Distance to the site's neighbours and change in volume per atom for point defects in crystals that contain tin

This table holds distance to the site's neighbours and change in volume per atom of 13 point defects in crystals that contain tin, all worked out by calculation in UPET 0.3.1 with PET-MAD-S 1.6+D3(BJ).

```
crystal      crystal structure                                                               defect  mean distance to neighbours (Å)  change in volume (%)
SnSiO4                    Cmmm                       12.5% F, +1% biaxial strain in the (001) plane                           1.9658                   3.4
GeSn4C3                  P-43m                                            B-doped, cell of 32 atoms                           2.2057                  −2.8
SnO2                    rutile                         25% F, +3% biaxial strain in the (001) plane                           2.2456                   5.7
Si3Ge6SnPb2               P31m                                           Ga-doped, cell of 36 atoms                           2.4260                  −2.1
PtSnSe2S2                   Pm                                            P-doped, cell of 24 atoms                           2.4391                  −1.5
Sn4Se3S5                  P3m1                                           Al-doped, cell of 36 atoms                           2.4716                  −1.8
Cu2ZnSnS4                  I-4                                           Cd-doped, cell of 32 atoms                           2.5056                   2.5
HfSnS4                    P3m1                                           Sc-doped, cell of 24 atoms                           2.5617                  −1.0
SnS2                 CdI2 type  P-doped, +1.6% biaxial strain in the (0001) plane, cell of 27 atoms                           2.5821                  −0.5
SnSe2                CdI2 type                                                             11.1% Hf                           2.6899                   0.0
PtSnS4                    P2/m                                           Cl-doped, cell of 24 atoms                           2.6915                   1.1
ZrSnS4                    P2/m                                           Se-doped, cell of 24 atoms                           2.7015                   0.8
Zr2Sn2Se5S3                 Cm                                           Br-doped, cell of 24 atoms                           2.8822                   0.5
```

There is no clear relation between the distance to the site's neighbours and the change in volume per atom in this table. Of the crystals listed, SnO2 with 25% F has the largest change in volume per atom (5.7 %). The smallest belongs to B-doped GeSn4C3 (−2.8 %).